The values of formation energy, density and volume per atom in this table are calculated, not measured. They come from PBE+rVV10L runs in VASP for 15 crystals of two elements. The mean atomic mass is given for reference. It follows from the formula alone.

```
crystal	structure	formation energy (eV/atom)	density (g/cm³)	volume per atom (Å³)	mean atomic mass (u)
Sc2O3	R-3c	-3.5949	3.87	11.85	27.58
TaS2	R3m	-1.1239	6.87	19.73	81.69
YGa2	P6/mmm	-0.6824	6.07	20.84	76.12
NbSi2	P6_422	-0.5900	5.61	14.72	49.69
CoSi	Pnma	-0.5470	6.25	11.56	43.51
NbPd3	I4/mmm	-0.4429	11.12	15.39	103.04
SiC	wurtzite	-0.2728	3.18	10.46	20.05
CrGa4	Im-3m	-0.1479	6.14	17.90	66.18
NbSi2	P6/mmm	-0.1046	5.54	14.88	49.69
AuPd3	Cu3Au type	-0.0529	13.67	15.67	129.06
MnCo	P4/mmm	-0.0179	8.92	10.60	56.94
Bi5Sb3	R3m	0.0010	8.58	34.11	176.27
InBi	Pmmn	0.0141	8.95	30.04	161.90
NbSi2	fluorite	0.3514	4.49	18.37	49.69
NbAg	CsCl type	0.5280	9.33	17.86	100.39
```

Bi5Sb3 has the largest volume per atom in the table, at 34.11 Å³. SiC has the smallest, at 10.46 Å³. Sorting by volume per atom roughly sorts by mean atomic mass in the same direction. The match is not exact. Compare YGa2 with AuPd3. The volume per atom of YGa2 is larger, at 20.84 Å³ versus 15.67 Å³. Its mean atomic mass, at 76.12 u versus 129.06 u, is lower all the same.